The bulk modulus, longitudinal speed of sound and volume per atom given here for 14 crystals that contain indium come from PET-OMAD-S calculations in UPET.

| crystal | bulk modulus (GPa) | longitudinal speed of sound (km/s) | volume per atom (Å³) |
|---|---|---|---|
| In4CuAg (I422) | 65.70 | 3.2 | 20.498 |
| AlGaIn3Sb5 (Cm) | 45.65 | 3.7 | 32.145 |
| Al2GaIn3Sb6 (P3m1) | 45.39 | 3.8 | 31.692 |
| AlInS3 (Cc) | 26.06 | 3.8 | 23.752 |
| SrMg2InSn (I4mm) | 37.83 | 3.9 | 27.254 |
| YInPd2 (Heusler) | 111.14 | 4.1 | 18.695 |
| Al2In3Sb3N2 (Imm2) | 73.51 | 4.1 | 22.716 |
| In4SbAsP2 (I-42m) | 53.63 | 4.1 | 28.201 |
| AlIn4As3P2 (Cm) | 60.88 | 4.5 | 25.901 |
| AlGaIn4Sb2P4 (Cm) | 59.31 | 4.5 | 26.244 |
| AlGaIn4P6 (P1) | 69.64 | 5.1 | 23.583 |
| Al2InAs2N (I-4m2) | 86.94 | 5.3 | 19.113 |
| In2B3N5 (Imm2) | 237.91 | 8.0 | 8.894 |
| Y2Sc6AlInN10 (P1) | 182.29 | 8.2 | 11.687 |

A higher longitudinal speed of sound tends to go with a higher bulk modulus. SrMg2InSn and In4CuAg run against the tendency. SrMg2InSn has the higher longitudinal speed of sound, 3.9 km/s against 3.2 km/s, yet the lower bulk modulus, 37.83 GPa against 65.70 GPa. AlGaIn4P6 is also an exception: its longitudinal speed of sound is higher than that of YInPd2 (5.1 km/s against 4.1 km/s), yet its bulk modulus, 69.64 GPa, is lower than the 111.14 GPa of YInPd2. The longitudinal speed of sound is highest for Y2Sc6AlInN10 and lowest for In4CuAg, at 8.2 km/s and 3.2 km/s. Averaged over the 4 crystals that contain nitrogen, the longitudinal speed of sound is 6.4 km/s. Over the others it is 4.1 km/s.